### Point defects in crystals that contain silicon and their change in volume per atom and distance to the site's neighbours

Listed here are 8 point defects in crystals that contain silicon with their change in volume per atom and distance to the site's neighbours. All values were calculated with SevenNet-0 in SevenNet 0.13.0.

| crystal | crystal structure | defect | change in volume (%) | mean distance to neighbours (Å) |
|---|---|---|---|---|
| SiGe5N8 | I-4 | 20% Bi | 9.6 | 2.109 |
| Si5Ge7 | Cm | 20% In | 5.3 | 2.614 |
| Si5GeN8 | Pm | 12.5% C | 2.3 | 1.870 |
| ThOsSi3 | I4mm | 16.7% Ge | 1.7 | 2.665 |
| SrGaSiH | P3m1 | Sn-doped, cell of 36 atoms | 1.7 | 2.082 |
| Si7Ge | R3 | Sb-doped, cell of 32 atoms | 1.6 | 2.657 |
| SiGe3 | P3m1 | 12.5% P | 0.0 | 2.440 |
| Si4GeSnC4 | I-4 | Ga-doped, cell of 40 atoms | -0.1 | 2.345 |

In this set of crystals, the change in volume per atom does not follow the distance to the site's neighbours in any clear way. For distance to the site's neighbours, the extremes are ThOsSi3 with 16.7% Ge with 2.665 Å and Si5GeN8 with 12.5% C with 1.870 Å.